Crystals of four elements: computed degree of spin polarisation near the Fermi level and net spin moment per atom

The degree of spin polarisation near the Fermi level and net spin moment per atom given below were computed for 15 crystals of four elements at the PBE level, with CP2K 2026.2 used for all runs. All structures were relaxed with PBEsol before these calculations were carried out.

\begin{tabular}{lrr}
\hline
crystal & degree of spin polarisation (\%) & net moment per atom (μB) \\
\hline
Ba2CoWO6 (Fm-3m) & 100 & 0.30 \\
MnFeSb2O6 (R3) & 100 & 0.10 \\
YTiAl2O6 (P4/mmm) & 100 & 0.10 \\
Sr2CoTeO6 (I4/m) & 99 & 0.30 \\
Sr2ZrRuO6 (I4/m) & 99 & 0.20 \\
KTiSeO (Pmm2) & 98 & 0.25 \\
MnCrTeS (P3m1) & 78 & 0.24 \\
LaCrSbO (P4/nmm) & 27 & 0.67 \\
Sr2MnFeO6 (P4/mmm) & 18 & 0.67 \\
Hf2CoPt3Si4 (C222) & 15 & 0.08 \\
La2TiNiO6 (P4/mmm) & 13 & 0.09 \\
Co3NiSiGe (P3m1) & 11 & 0.22 \\
MnFeAgGe (F-43m) & 9 & 1.33 \\
Mn3GaCo3Ge (P4mm) & 9 & 1.25 \\
RuSnPb2O6 (P4/mmm) & 3 & 0.13 \\
\hline
\end{tabular}

- In terms of net spin moment per atom, MnFeAgGe comes out on top with 1.33 μB, and Hf2CoPt3Si4 at the bottom with 0.08 μB.
- In this set of crystals, net spin moment per atom and degree of spin polarisation near the Fermi level do not appear to be related in any clear way.
- The 3 crystals that contain germanium have a mean net spin moment per atom of 0.93 μB. For the remaining crystals it is 0.26 μB.